**Shear modulus, volume per atom and formation energy of crystals of space group Imm2**

The table lists shear modulus, volume per atom and formation energy for 12 crystals of space group Imm2, calculated with PBE in Quantum ESPRESSO 7.5. Mean atomic mass is not a calculated result. It follows from the formula.

| crystal | shear modulus (GPa) | mean atomic mass (u) | volume per atom (Å³) | formation energy (eV/atom) |
|---|---|---|---|---|
| AlGa2As2P | 43.3 | 57.9 | 22.68 | -0.43 |
| Nb2AsP | 100.2 | 72.9 | 16.87 | -0.86 |
| AlGaInP3 | 41.4 | 50.7 | 22.64 | -0.42 |
| AlGa2P2N | 58.9 | 40.4 | 17.16 | -0.43 |
| Al3As2P | 42.2 | 43.6 | 22.61 | -0.53 |
| Mg3Se2S | 17.3 | 43.8 | 25.58 | -1.31 |
| Ge2N2O | 54.0 | 37.9 | 14.27 | -0.50 |
| AlGa2As3 | 40.4 | 65.2 | 23.67 | -0.39 |
| MgCd2Te2S | 14.3 | 89.4 | 31.69 | -0.68 |
| Al2B3PN4 | 171.4 | 17.3 | 8.91 | -0.74 |
| Zn3Te2Se | 23.8 | 88.4 | 27.41 | -0.53 |
| TaNbP2 | 113.7 | 84.0 | 15.95 | -0.99 |

The table shows volume per atom falling as shear modulus rises. Crystals with a higher shear modulus mostly have a smaller volume per atom. Compare Nb2AsP and Ge2N2O: shear modulus is 100.2 GPa and 54.0 GPa, volume per atom is 16.87 Å³ and 14.27 Å³. So Nb2AsP has the higher shear modulus but the larger volume per atom. The 7 crystals that contain phosphorus have a mean shear modulus of 81.6 GPa. The others average 30.0 GPa.